This exercise uses 10 point defects in crystals that contain tellurium. Their distance to the site's neighbours, change in volume per atom and maximum gap near the Fermi level come from calculations with r2SCAN+D3(BJ) in the unnamed plane-wave code.

\begin{tabular}{lrrrrr}
\hline
crystal & crystal structure & defect & mean distance to neighbours (Å) & change in volume (\%) & max. gap near the Fermi level (eV) \\
\hline
As2Te3 & R-3m & Br-doped, cell of 35 atoms & 3.12 & 0.343 & 0.30 \\
GaCd2AgTe4 & I-42m & Sn-doped, cell of 32 atoms & 2.90 & 2.079 & 0.54 \\
Ga3InTeS3 & P3m1 & Pb-doped, cell of 32 atoms & 2.94 & 1.988 & 0.39 \\
VAg3Te4 & P-43m & Na-doped, cell of 32 atoms & 2.90 & 3.494 & 0.54 \\
GaInTeSe & R3m & 11.1\% Si & 2.62 & -0.392 & 0.79 \\
Sb2Te2Se & R-3m & Hf-doped, cell of 35 atoms & 2.80 & 0.294 & 0.56 \\
GaIn3TeSe3 & P3m1 & Br-doped, cell of 32 atoms & 2.83 & -0.759 & 0.64 \\
Sb2Te3 & R-3m & Se-doped, cell of 35 atoms & 3.43 & -0.076 & 0.37 \\
Bi2Sb2Te3Se3 & R3m & Br-doped, cell of 40 atoms & 3.01 & 0.322 & 0.39 \\
Ga4Te3Se & P-3m1 & P-doped, cell of 48 atoms & 2.32 & -2.030 & 0.46 \\
\hline
\end{tabular}

Of all the crystals, Se-doped Sb2Te3 has the largest distance to the site's neighbours. It is 3.43 Å. At the other end stands P-doped Ga4Te3Se, with 2.32 Å. Sort the crystals by distance to the site's neighbours. The maximum gap near the Fermi level then mostly falls. So a larger distance to the site's neighbours tends to mean a smaller maximum gap near the Fermi level. Not every pair follows the trend. Take Br-doped GaIn3TeSe3 and P-doped Ga4Te3Se, with a distance to the site's neighbours of 2.83 Å and 2.32 Å. The maximum gap near the Fermi level values are 0.64 eV and 0.46 eV. So the maximum gap near the Fermi level of Br-doped GaIn3TeSe3 is larger, against the trend. Take the 5 crystals that contain selenium. Their distance to the site's neighbours is 2.72 Å on average. The remaining crystals average 3.06 Å.